### Work function, mean nearest-neighbour distance and density of states near the Fermi level of films with (001) faces

For 10 films with (001) faces, the table gives work function, mean nearest-neighbour distance and density of states near the Fermi level as calculated with r2SCAN in the unnamed plane-wave code.

```
crystal       crystal structure                     film  work function (eV)  mean nearest-neighbour distance (Å)  DOS within 0.2 eV of the Fermi level (states/eV per atom)
NbB(001)                   Cmcm                    9.5 Å                 3.4                                2.070                                                        0.3
TiN(001)              rock salt                   14.7 Å                 2.7                                2.078                                                        0.4
NiSi(001)                     –  14 Å, Ni at the surface                 4.5                                2.261                                                        0.4
Al2CoNi(001)               P2_1                   18.3 Å                 4.5                                2.369                                                        0.7
TiSi(001)                  Pnma                   12.4 Å                 4.1                                2.458                                                        0.7
AlAs(001)             rock salt                    5.2 Å                 5.1                                2.513                                                        0.4
TiSiGe(001)                C2/c                    8.7 Å                 3.8                                2.514                                                        0.6
W2Mo5(001)                    –  10 Å, Mo at the surface                 3.8                                2.619                                                        0.8
Nb2W(001)                I4/mmm                   19.4 Å                 3.9                                2.766                                                        1.0
Zr2Ag(001)                    –  12 Å, Zr at the surface                 3.8                                3.001                                                        1.2
```

The largest mean nearest-neighbour distance in the table belongs to Zr2Ag(001), 3.001 Å, the smallest to NbB(001), 2.070 Å. The density of states near the Fermi level mostly rises with the mean nearest-neighbour distance: a larger mean nearest-neighbour distance tends to mean a higher density of states near the Fermi level. Exceptions exist. For AlAs(001), the mean nearest-neighbour distance is 2.513 Å and the density of states near the Fermi level 0.4 states/eV per atom, for Al2CoNi(001) they are 2.369 Å and 0.7 states/eV per atom, so the mean nearest-neighbour distance of AlAs(001) is larger while its density of states near the Fermi level is lower.